## Calculated mean nearest-neighbour distance and shear modulus for crystals that contain oxygen

For 8 crystals that contain oxygen, the mean nearest-neighbour distance and shear modulus were calculated at the MACE-MPA-0 level using MACE. The results are collected in the following table.

```
crystal,structure,mean nearest-neighbour distance (Å),shear modulus (GPa)
K8TiPbO8,P1,2.29,14
LaNbPb2O6,C2/m,2.16,38
Sc2Sn2O7,C2/m,1.99,36
ScNb2AlO8,C222,1.97,46
ZrGeO4,Cmmm,1.96,96
HfWGe2O8,Cmm2,1.95,97
ZrGe2SnO8,P-1,1.93,113
TiCdH2O4,Pm,1.45,48
```

The mean nearest-neighbour distance and the shear modulus tend to run in opposite directions: where the mean nearest-neighbour distance is larger, the shear modulus is usually lower. The trend does not hold for every pair. HfWGe2O8 has the larger mean nearest-neighbour distance (1.95 Å against 1.45 Å), yet its shear modulus is higher than that of TiCdH2O4 (97 GPa against 48 GPa). The mean nearest-neighbour distance is largest for K8TiPbO8 and smallest for TiCdH2O4, at 2.29 Å and 1.45 Å respectively.